Here are the calculated densities of states near the Fermi level of 8 crystals of four elements. Method: PBEsol+U, run in VASP. The relaxed structures come from LDA. The mean atomic mass is not a calculated result. It follows from the formula.

```
crystal    structure  mean atomic mass (u)  DOS within 0.2 eV of the Fermi level (states/eV per atom)
Sr2VMoO6      P4/mmm                  41.8                                                       0.33
Sr2NbMoO6     P4/mmm                  46.0                                                       0.23
V2InCoH6        Amm2                  28.2                                                       0.45
Sr2CrMoO6     P4/mmm                  41.9                                                       0.21
Sr2TiMoO6     P4/mmm                  41.5                                                       0.22
Sr2MnMoO6     P4/mmm                  42.2                                                       0.23
YV2CoH6         Amm2                  25.6                                                       0.38
ScV2CoH6        Amm2                  21.2                                                       0.50
```

Where the density of states near the Fermi level is higher, the mean atomic mass is usually lower. Sr2NbMoO6 is an exception. Its density of states near the Fermi level is higher than that of Sr2CrMoO6 (0.23 states/eV per atom against 0.21 states/eV per atom), but its mean atomic mass is higher (46.0 u against 41.9 u).